### Densities for a set of crystals that contain tungsten

For 12 crystals that contain tungsten, densities were calculated with r2SCAN using the unnamed plane-wave code. The results are given below. The column for mean atomic mass is computed from the formula alone.

```
crystal	structure	mean atomic mass (u)	density (g/cm³)
WMo2S9	P-3m1	55.36	3.62
Ti2VWO8	Cmmm	38.21	5.95
TiTa4Al18W	Cmmm	60.05	6.44
AlWSe4	C2/m	87.78	6.70
AlWCN	P3m1	59.21	8.32
W4SiGe5	Imm2	112.66	9.16
Ti3Ru2W	P4/mmm	88.26	9.84
IrW3O8	Immm	72.64	10.85
Co5W	Amm2	79.75	11.48
WSn2	P6_422	140.42	12.00
TiW2	Cmmm	138.52	14.46
TaWC2	P-6m2	97.20	14.78
```

Of all entries, TaWC2 shows the highest density (14.78 g/cm³) and WMo2S9 the lowest (3.62 g/cm³). Crystals with a higher density tend to have a higher mean atomic mass as well. The tendency does not hold for Co5W compared with W4SiGe5. With density values of 11.48 g/cm³ and 9.16 g/cm³, their mean atomic masses are 79.75 u and 112.66 u, so the mean atomic mass of Co5W is lower. Although its atoms are heavier, W4SiGe5 is less dense than Co5W. This is because its atoms take up more room, 20.4 Å³ per atom against 11.5 Å³, and the difference in volume outweighs the difference in mass. The 3 crystals that contain aluminium have a mean density of 7.15 g/cm³. For the others the mean is 10.24 g/cm³.